# Elastic constant C33 and Young's modulus of crystals that contain oxygen

For 12 crystals that contain oxygen, the elastic constant C33 and Young's modulus were calculated with rigid-ion Morse in LAMMPS. The results are listed in the table below. Unlike the calculated properties, the mean atomic mass requires nothing beyond the formula.

<table>
<tr><th>crystal</th><th>mean atomic mass (u)</th><th>C33 (GPa)</th><th>Young's modulus (GPa)</th></tr>
<tr><td>CaZn5O6 (P31m)</td><td>38.58</td><td>146.9</td><td>86.43</td></tr>
<tr><td>Zn4SiSnO8 (I-4)</td><td>38.31</td><td>163.8</td><td>90.95</td></tr>
<tr><td>MgZn4O5 (R-3m)</td><td>36.58</td><td>345.6</td><td>277.57</td></tr>
<tr><td>GeO2 (R32)</td><td>34.88</td><td>190.9</td><td>43.53</td></tr>
<tr><td>MgO (P6_3mc)</td><td>20.15</td><td>181.2</td><td>84.66</td></tr>
<tr><td>MgSiO3 (R3c)</td><td>20.08</td><td>323.8</td><td>243.57</td></tr>
<tr><td>CaTiAl2O6 (P4/mmm)</td><td>23.79</td><td>330.1</td><td>161.79</td></tr>
<tr><td>MgSc2O4 (R3m)</td><td>25.46</td><td>226.1</td><td>141.17</td></tr>
<tr><td>Sc4ZrTi2O12 (R-3)</td><td>29.41</td><td>293.0</td><td>282.76</td></tr>
<tr><td>Mg4SiGeSn2O12 (R3)</td><td>31.37</td><td>344.9</td><td>258.02</td></tr>
<tr><td>MgZnO2 (P-4m2)</td><td>30.42</td><td>152.5</td><td>93.53</td></tr>
<tr><td>Mg3Zn2O5 (R-3m)</td><td>28.37</td><td>326.5</td><td>263.83</td></tr>
</table>

- The elastic constant C33 is highest for MgZn4O5 (345.6 GPa) and lowest for CaZn5O6 (146.9 GPa).
- Crystals with a higher Young's modulus tend to have a higher elastic constant C33.
- Sc4ZrTi2O12 and CaTiAl2O6 run against this tendency. Although the Young's modulus of Sc4ZrTi2O12 is higher, 282.76 GPa as against 161.79 GPa, its elastic constant C33 (293.0 GPa) is lower than that of CaTiAl2O6 (330.1 GPa).